### Point defects in crystals that contain tellurium: maximum gap near the Fermi level and maximum shift of a host atom

The maximum gap near the Fermi level and maximum shift of a host atom given here for 12 point defects in crystals that contain tellurium were obtained by calculation, using rVV10 as implemented in the unnamed plane-wave code.

```
crystal      crystal structure                                             defect  max. gap near the Fermi level (eV)  max. shift of a host atom (Å)
WMo3Te7Se                 P3m1   W-on-Mo antisite (site 3 of 3), cell of 36 atoms                               0.386                          0.007
GeBi2Sb2Te7               P3m1  Te-on-Bi antisite (site 2 of 2), cell of 36 atoms                               0.227                          0.059
Sc2Ge2Te5                P-3m1                   H interstitial, cell of 37 atoms                               0.497                          0.111
WTeSe                   P6_3mc                  Cu interstitial, cell of 25 atoms                               0.252                          0.138
GeBi2Te4                  R-3m                Bi-on-Ge antisite, cell of 28 atoms                               0.372                          0.178
W4Te3Se5                    Cm         Se vacancy (site 3 of 5), cell of 23 atoms                               0.403                          0.191
GeSb2Te2S2                 R3m   Sb-on-S antisite (6-fold site), cell of 28 atoms                               0.349                          0.286
Ge2As2Te5                P-3m1                       As vacancy, cell of 35 atoms                               0.363                          0.343
Sb6Te4Se4S                  Cm         Se vacancy (3-fold site), cell of 29 atoms                               0.263                          0.472
Ge4Te2SeS                   Pm         Te vacancy (site 1 of 2), cell of 31 atoms                               0.408                          0.618
Ge3SnTe2Se2                 Pm                   O interstitial, cell of 33 atoms                               0.495                          0.997
WMo3Te4Se4                Imm2                  Te interstitial, cell of 25 atoms                               0.310                          1.021
```

In this table, the maximum shift of a host atom and the maximum gap near the Fermi level show no clear relation to each other.